Formation energy, volume per atom and transverse speed of sound of crystals of four elements

For 10 crystals of four elements, we calculated formation energy, volume per atom and transverse speed of sound with SevenNet-0+D3(BJ) in SevenNet. The results are in the table.

```
crystal	formation energy (eV/atom)	volume per atom (Å³)	transverse speed of sound (km/s)
NaLiTa2O6 (Pmm2)	-2.70	12.48	3.4
NaPH4O5 (P2_1/m)	-1.69	9.55	2.8
Sc2AlGaO6 (Cm)	-3.01	11.05	4.0
Y3Al2In3N8 (Cm)	-0.89	12.33	3.2
HfSi2SnO8 (I-4m2)	-2.75	10.89	3.9
Zn4SiSnO8 (F-43m)	-1.74	10.86	2.7
Ba3HfSn2O9 (P4/mmm)	-2.75	14.48	3.5
La3GdPt4Bi4 (P-43m)	-1.02	26.62	1.5
SrCaZr2O6 (Cmmm)	-3.31	13.78	4.2
Mg2HfSiO6 (R3)	-3.02	10.05	3.9
```

Across the table, the transverse speed of sound ranges from 1.5 km/s for La3GdPt4Bi4 to 4.2 km/s for SrCaZr2O6. A higher formation energy tends to go with a lower transverse speed of sound. Y3Al2In3N8 and Zn4SiSnO8 break the trend. With -0.89 eV/atom, the formation energy of Y3Al2In3N8 is higher than the -1.74 eV/atom of Zn4SiSnO8. The transverse speed of sound of Y3Al2In3N8 is higher, though: 3.2 km/s against 2.7 km/s.